## Calculated surface energy, maximum atomic spin moment and density of states near the Fermi level for films that contain palladium

Calculated values of surface energy, maximum atomic spin moment and density of states near the Fermi level for 8 films that contain palladium follow. Method: PBE, program: VASP.

```
crystal	crystal structure	film	surface energy (J/m²)	max. spin moment of an atom (μB)	DOS within 0.2 eV of the Fermi level (states/eV per atom)
MnCoNiPd(110)	Pmm2	4.3 Å	1.6	3.8	1.1
FePd3(110)	Pmmm	8.9 Å	1.4	3.3	0.8
FeCoPd2(110)	Pmmm	6.6 Å	1.6	3.1	1.0
Fe3Co2Pd(100)	Cmmm	4.0 Å	1.9	3.1	0.9
Co2Pd(10-10)	P6_3/mmc	14.5 Å	1.9	2.0	1.3
CoPd(001)	Fd-3m	3.8 Å	1.7	2.0	1.1
Co6Pd(100)	C2/m	8.4 Å	2.1	1.9	1.1
NiPd(11-20)	WC type	8.1 Å	1.5	0.9	1.6
```

Of all entries, NiPd(11-20) reaches the highest density of states near the Fermi level (1.6 states/eV per atom), while FePd3(110) has the lowest (0.8 states/eV per atom). Where the maximum atomic spin moment is larger, the density of states near the Fermi level is usually lower. MnCoNiPd(110) and Fe3Co2Pd(100) go against this: MnCoNiPd(110) has the larger maximum atomic spin moment (3.8 μB against 3.1 μB), yet its density of states near the Fermi level is higher, 1.1 states/eV per atom against 0.9 states/eV per atom. Mean density of states near the Fermi level: 0.9 states/eV per atom for the 3 entries that contain iron, 1.2 states/eV per atom for the rest.